## Volume per atom and formation energy computed for a set of crystals of three elements

Below are the calculated volume per atom and formation energy of 10 crystals of three elements. The calculations used PBEsol as implemented in GPAW.

| crystal | volume per atom (Å³) | formation energy (eV/atom) |
|---|---|---|
| Al3Ni2Cu (P4mm) | 12.4 | -0.42 |
| TiMo2Si6 (C222) | 13.4 | -0.61 |
| Al2CoAg (P4mm) | 14.1 | -0.13 |
| Hf2CS (P6_3/mmc) | 14.6 | -1.45 |
| Zr6ZnCu (Pm-3) | 19.6 | -0.09 |
| La2PtSi6 (Amm2) | 20.0 | -0.57 |
| La2Cd3Pt3 (Amm2) | 22.0 | -0.60 |
| LaLuS3 (Pnma) | 23.5 | -2.17 |
| CdHgSb (half-Heusler) | 26.5 | 0.14 |
| Na6CdSn2 (C2/m) | 28.4 | -0.17 |

Within this set, there is no evident tendency linking formation energy with volume per atom. Averaged over the 3 crystals that contain cadmium, the volume per atom is 25.6 Å³, while the remaining crystals average 16.8 Å³.